The following table contains calculated elastic constant C33 and bulk modulus for 12 crystals of space group P3m1. The calculations used Stillinger-Weber as implemented in LAMMPS 22 Jul 2025.

| crystal | C33 (GPa) | bulk modulus (GPa) |
|---|---|---|
| Zn3HgTe3S | 97.52 | 63.5 |
| Cd3TeSeS | 96.83 | 50.0 |
| Cd8Te3Se4S | 91.51 | 49.1 |
| Zn4Cd4Te5S3 | 102.22 | 59.9 |
| Zn3CdTe4 | 76.69 | 50.1 |
| Cd3Hg5S8 | 113.37 | 65.7 |
| Zn4Hg4Te5S3 | 96.47 | 62.4 |
| Zn3CdS4 | 129.12 | 81.0 |
| Zn3CdSe4 | 97.42 | 62.5 |
| Hg4Se3S | 87.49 | 55.4 |
| Zn5HgTe3Se3 | 101.73 | 68.4 |
| Cd6TeS5 | 112.20 | 58.9 |

In general, the bulk modulus is higher where the elastic constant C33 is higher. Although Cd6TeS5 has a higher elastic constant C33 than Zn3HgTe3S (112.20 GPa and 97.52 GPa), its bulk modulus of 58.9 GPa is lower than the 63.5 GPa of Zn3HgTe3S. Zn3CdS4 has the highest bulk modulus in the table, 81.0 GPa. The lowest value, 49.1 GPa, belongs to Cd8Te3Se4S.